# Mean nearest-neighbour distance and density of states near the Fermi level for crystals of space group C2/m

The mean nearest-neighbour distance and density of states near the Fermi level given here for 11 crystals of space group C2/m come from PBEsol calculations in VASP.

| crystal | mean nearest-neighbour distance (Å) | DOS within 0.2 eV of the Fermi level (states/eV per atom) |
|---|---|---|
| BaHfH6 | 2.049 | 0.019 |
| Li4CdGeO4 | 1.920 | 0.203 |
| Li3Al2As2 | 2.520 | 0.261 |
| Cd2Au3 | 2.879 | 0.268 |
| Cu5Au2 | 2.548 | 0.288 |
| Ta2Nb3C5 | 2.206 | 0.326 |
| Zr3MoC4 | 2.250 | 0.351 |
| Zn2Al3 | 2.777 | 0.355 |
| Al7Co | 2.633 | 0.462 |
| Hf4ZnSn | 2.908 | 0.466 |
| CsBa | 4.481 | 1.447 |

Crystals with a higher density of states near the Fermi level mostly have a larger mean nearest-neighbour distance. Against this, Zr3MoC4 has a higher density of states near the Fermi level than Cd2Au3 (0.351 states/eV per atom against 0.268 states/eV per atom) but a smaller mean nearest-neighbour distance (2.250 Å against 2.879 Å). CsBa has the highest density of states near the Fermi level in the table (1.447 states/eV per atom), BaHfH6 the lowest density of states near the Fermi level (0.019 states/eV per atom).